Maximum gap near the Fermi level and defect formation energy of hafnium vacancies

The table lists the maximum gap near the Fermi level and defect formation energy of 8 hafnium vacancies, all calculated with r2SCAN+D3(BJ) in GPAW.

| crystal | crystal structure | defect | max. gap near the Fermi level (eV) | defect formation energy (eV) |
|---|---|---|---|---|
| HfS2 | CdI2 type | Hf vacancy, cell of 26 atoms | 1.45 | 8.47 |
| HfPtSe2S2 | Pm | Hf vacancy, cell of 23 atoms | 0.53 | 8.19 |
| HfTiS4 | P-3m1 | Hf vacancy, cell of 23 atoms | 0.78 | 8.09 |
| ZrHf3SeS7 | Cm | Hf vacancy (site 3 of 3), cell of 23 atoms | 1.07 | 7.67 |
| HfSnS4 | P3m1 | Hf vacancy, cell of 23 atoms | 1.51 | 7.55 |
| HfSe2 | CdI2 type | Hf vacancy, cell of 26 atoms | 0.88 | 7.20 |
| Hf2Se3S | P3m1 | Hf vacancy (next to 3 S and 3 Se), cell of 23 atoms | 0.86 | 7.14 |
| HfSeS | Cm | Hf vacancy (next to 3 S and 3 Se), cell of 26 atoms | 1.33 | 7.12 |

Knowing the defect formation energy of one of these crystals tells us little about its maximum gap near the Fermi level. Among these crystals, the Hf vacancy in HfPtSe2S2 has the smallest maximum gap near the Fermi level, 0.53 eV, and the Hf vacancy in HfSnS4 the largest, 1.51 eV. Averaged over the 5 crystals that contain selenium, the maximum gap near the Fermi level comes to 0.93 eV. For the remaining crystals the mean is 1.25 eV. The defect energies are for neutral defects, with atoms exchanged with the pure elements.